### Table of densities of states near the Fermi level for crystals that contain carbon

We calculated the densities of states near the Fermi level of 12 crystals that contain carbon with revPBE in FLEUR MaX-R8.1. The table reports the results. The calculations start from structures relaxed with another method, PBEsol. The column of mean atomic masses is taken from the formulas rather than computed.

```
crystal             mean atomic mass (u)  DOS within 0.2 eV of the Fermi level (states/eV per atom)
La6ZnSiC2 (P4/mmm)                  95.1                                                      0.962
La6ZnGeC2 (P4/mmm)                  99.5                                                      0.936
Cr4MoAs4C (P3m1)                    61.6                                                      0.677
HfCrCN (P3m1)                       64.1                                                      0.412
Ti2Nb2CN3 (Cmmm)                    41.9                                                      0.396
Ti2NbCN2 (Immm)                     38.1                                                      0.365
Hf2NbCN2 (Immm)                     81.7                                                      0.311
HfTa3C4 (P4/mmm)                    96.2                                                      0.307
NbW2CN2 (P-6m2)                     83.4                                                      0.295
YAg2B2C (I4/mmm)                    56.4                                                      0.248
Hf4TaC5 (R-3m)                      95.5                                                      0.208
W2MoC3 (P-6m2)                      83.3                                                      0.175
```

At 0.962 states/eV per atom, the density of states near the Fermi level of La6ZnSiC2 is the highest in the table. At the other end stands W2MoC3, with 0.175 states/eV per atom. The density of states near the Fermi level does not follow the mean atomic mass in any evident way. La6ZnSiC2 and Hf4TaC5 match closely in mean atomic mass, at 95.1 u and 95.5 u respectively. Their densities of states near the Fermi level, 0.962 states/eV per atom and 0.208 states/eV per atom, do not.